For 16 crystals that contain ruthenium, the formation energy and volume per atom were calculated at the r2SCAN level using GPAW. The results are collected in the following table.

| crystal | structure | formation energy (eV/atom) | volume per atom (Å³) |
|---|---|---|---|
| NiRuSi2 | P2_1 | -0.5717 | 12.08 |
| RuSi | CsCl type | -0.6217 | 12.48 |
| CoNi4Pt2RuSi8 | Cm | -0.5181 | 13.03 |
| NiRuSiGe | Pmn2_1 | -0.4382 | 13.43 |
| RhRu7 | P-6m2 | -0.0046 | 13.59 |
| VRu | CsCl type | -0.2645 | 13.61 |
| RhRu3 | Cu3Au type | 0.0839 | 13.67 |
| Ta2Ru3MoSi3 | Amm2 | -0.5726 | 14.43 |
| TiTaRu2 | P4/mmm | -0.6014 | 15.10 |
| Al8Cu2PtRu | C222 | -0.3762 | 15.19 |
| Ru2Ge3 | P-4c2 | -0.3457 | 15.22 |
| HfAlIrRu | F-43m | -1.0426 | 15.31 |
| Al2Ru3 | P-6m2 | -0.1019 | 15.47 |
| LaRu3Si2 | P6/mmm | -0.6667 | 16.74 |
| ScCd2Ru | Heusler | -0.0382 | 18.18 |
| RuAs4 | P2_1/c | -0.2242 | 18.88 |

Of all entries, RuAs4 has the largest volume per atom (18.88 Å³) and NiRuSi2 the smallest (12.08 Å³). Knowing the formation energy of a crystal in this table says little about its volume per atom. The mean volume per atom is 12.85 Å³ over the 3 crystals that contain nickel and 15.22 Å³ over the rest.